Table of maximum atomic spin moment and density of states near the Fermi level for films with (110) faces

The data cover 10 films with (110) faces. For each one the table gives the maximum atomic spin moment and density of states near the Fermi level. We calculated them with LDA, using FLEUR. Structure relaxation was done with PBEsol prior to the calculations listed here.

```
crystal         crystal structure                    film  max. spin moment of an atom (μB)  DOS within 0.2 eV of the Fermi level (states/eV per atom)
Ti2ZnAg(110)               P4/mmm                   6.0 Å                              0.00                                                        1.4
FeNi(110)                  P4/mmm                   5.2 Å                              2.83                                                        1.1
GdYN2(110)                 P4/mmm                   9.8 Å                              6.89                                                        0.0
TiFeRu2(110)                    –  9 Å, Fe at the surface                              2.86                                                        0.9
NiAu2(110)                      –  9 Å, Ni at the surface                              0.49                                                        1.2
Fe3Ni2(110)                     –  8 Å, Fe at the surface                              2.65                                                        1.2
MnZn(110)               CsCl type                   8.3 Å                              3.09                                                        1.0
VNi2RuSi4(110)                  –   8 Å, V at the surface                              1.11                                                        0.6
CoPt2Mo(110)                    –  8 Å, Mo at the surface                              0.80                                                        1.1
NiRh2(110)                      –  8 Å, Ni at the surface                              0.52                                                        1.9
```

Among these crystals, the density of states near the Fermi level of NiRh2(110) is highest, at 1.9 states/eV per atom. The density of states near the Fermi level of GdYN2(110) is lowest, at 0.0 states/eV per atom. Sorting by density of states near the Fermi level roughly reverses the order by maximum atomic spin moment. Crystals with a higher density of states near the Fermi level mostly have a smaller maximum atomic spin moment. FeNi(110) is an exception. Its density of states near the Fermi level is higher than that of VNi2RuSi4(110) (1.1 states/eV per atom against 0.6 states/eV per atom). Yet its maximum atomic spin moment is larger: 2.83 μB against 1.11 μB.